In the table below, 10 crystals of space group R3m that contain selenium are listed together with their formation energy, mean nearest-neighbour distance and density, which were calculated with r2SCAN+rVV10 using VASP. The mean atomic mass is determined by the formula alone and does not come from the calculations.

| crystal | mean atomic mass (u) | formation energy (eV/atom) | mean nearest-neighbour distance (Å) | density (g/cm³) |
|---|---|---|---|---|
| Al2SeS | 41.2 | -0.9287 | 2.38 | 2.9 |
| Ga2SeS | 62.6 | -0.7333 | 2.40 | 4.5 |
| ScGe2BiSe5 | 88.2 | -0.7096 | 2.68 | 5.8 |
| In2SeS | 85.2 | -0.6887 | 2.59 | 5.1 |
| Sc2Ge3Te4Se2 | 88.7 | -0.6711 | 2.76 | 5.5 |
| GaInSe2 | 85.6 | -0.6343 | 2.56 | 5.3 |
| PbBiSbSe4 | 122.0 | -0.4071 | 2.87 | 7.1 |
| GeBi2Se4 | 115.2 | -0.3323 | 2.82 | 7.0 |
| BiSbTeSe2 | 123.3 | -0.2711 | 2.91 | 6.8 |
| GaAsTeSe2 | 86.0 | -0.1874 | 2.68 | 5.8 |

A higher density tends to go with a higher formation energy in this table. An exception is found in PbBiSbSe4 and GaAsTeSe2: PbBiSbSe4 has the higher density of the two (7.1 g/cm³ against 5.8 g/cm³), yet its formation energy is lower than that of GaAsTeSe2 (-0.4071 eV/atom against -0.1874 eV/atom). The tendency is also not followed by ScGe2BiSe5 and GaInSe2. For ScGe2BiSe5, the density (5.8 g/cm³) is higher than for GaInSe2 (5.3 g/cm³), but the formation energy (-0.7096 eV/atom) is lower than for GaInSe2 (-0.6343 eV/atom). Along Al2SeS -0.9287 eV/atom, Ga2SeS -0.7333 eV/atom, In2SeS -0.6887 eV/atom, where only one element moves down its group, each step is accompanied by a rise in the formation energy. Averaged over the 3 crystals that contain sulfur, the formation energy is -0.7836 eV/atom, and averaged over the others, -0.4590 eV/atom.